Crystals of space group Pm and their calculated maximum atomic spin moments

For 6 crystals of space group Pm, I calculated the maximum atomic spin moments with LDA, using Quantum ESPRESSO. The values are collected below. Structural relaxation was carried out separately, with PBEsol, prior to these calculations. Note that the mean atomic mass column comes from the chemical formula, not from the calculations.

<table>
<tr><th>crystal</th><th>max. spin moment of an atom (μB)</th><th>mean atomic mass (u)</th></tr>
<tr><td>FeCo3B4</td><td>0.721</td><td>34.5</td></tr>
<tr><td>HfV3O8</td><td>0.763</td><td>38.3</td></tr>
<tr><td>TiNbVWO8</td><td>1.115</td><td>42.0</td></tr>
<tr><td>ZnCd2CuGe2O8</td><td>0.572</td><td>44.8</td></tr>
<tr><td>TiV3Pd4Si4</td><td>0.006</td><td>61.6</td></tr>
<tr><td>Fe9CoPdPt</td><td>2.716</td><td>71.9</td></tr>
</table>

TiV3Pd4Si4 shows the smallest maximum atomic spin moment (0.006 μB), and Fe9CoPdPt the largest (2.716 μB). The maximum atomic spin moment does not follow the mean atomic mass in any recognisable pattern here.